For 19 crystals that contain titanium, the mean nearest-neighbour distance and formation energy were calculated with PBE+D3(BJ) using VASP 6.6.1, and the results are collected in the table below.

| crystal | structure | mean nearest-neighbour distance (Å) | formation energy (eV/atom) |
|---|---|---|---|
| Hf3TiTe8 | P2/m | 2.828 | −0.7800 |
| TiVMo2Te8 | Pm | 2.710 | −0.3415 |
| TiPb2Se2S4 | P-3m1 | 2.648 | −0.4361 |
| ZrTiPTe2 | R3m | 2.639 | −1.0508 |
| TiTaSe4 | P-6m2 | 2.578 | −0.8950 |
| TiSn4Se2S8 | P3m1 | 2.572 | −0.6369 |
| Ti3WMo2Se12 | P-62m | 2.541 | −0.8014 |
| TiMoSe4 | P-3m1 | 2.540 | −0.8199 |
| Ti4TeSe6S | Pm | 2.532 | −0.9747 |
| TiSn4S10 | C2/m | 2.531 | −0.6678 |
| HfTiSe2S2 | Pm | 2.491 | −1.3751 |
| Ti3Se4S2 | P3m1 | 2.481 | −1.2192 |
| Hf2TiS6 | C2/m | 2.471 | −1.5850 |
| TiW3Se6S2 | Pm | 2.468 | −0.7264 |
| TiPtSe2S2 | P-3m1 | 2.468 | −0.7868 |
| HfTi2SeS5 | P3m1 | 2.467 | −1.4407 |
| HfTiBr6Cl2 | P2 | 2.447 | −1.5855 |
| ZrTiCl8 | P-1 | 2.325 | −1.7850 |
| HfTiBr2N2 | P2_1/m | 2.236 | −1.6680 |

The largest mean nearest-neighbour distance in the table belongs to Hf3TiTe8 (2.828 Å). The smallest mean nearest-neighbour distance belongs to HfTiBr2N2 (2.236 Å). As a rule, though not without exceptions, the crystals with a larger mean nearest-neighbour distance are also those with a higher formation energy.

ZrTiPTe2 and TiW3Se6S2 illustrate an exception: the mean nearest-neighbour distance of ZrTiPTe2 (2.639 Å) is larger than that of TiW3Se6S2 (2.468 Å), but the formation energy of ZrTiPTe2 (−1.0508 eV/atom) is lower than that of TiW3Se6S2 (−0.7264 eV/atom). TiTaSe4 and TiSn4S10 also run against the tendency, in that the larger mean nearest-neighbour distance belongs to TiTaSe4 (2.578 Å, against 2.531 Å for TiSn4S10), while the formation energy of TiTaSe4, −0.8950 eV/atom, is lower than the −0.6678 eV/atom found for TiSn4S10. Hf2TiS6 and TiW3Se6S2 are practically level in mean nearest-neighbour distance, with 2.471 Å and 2.468 Å, yet their formation energy differs clearly, being −1.5850 eV/atom for the former and −0.7264 eV/atom for the latter.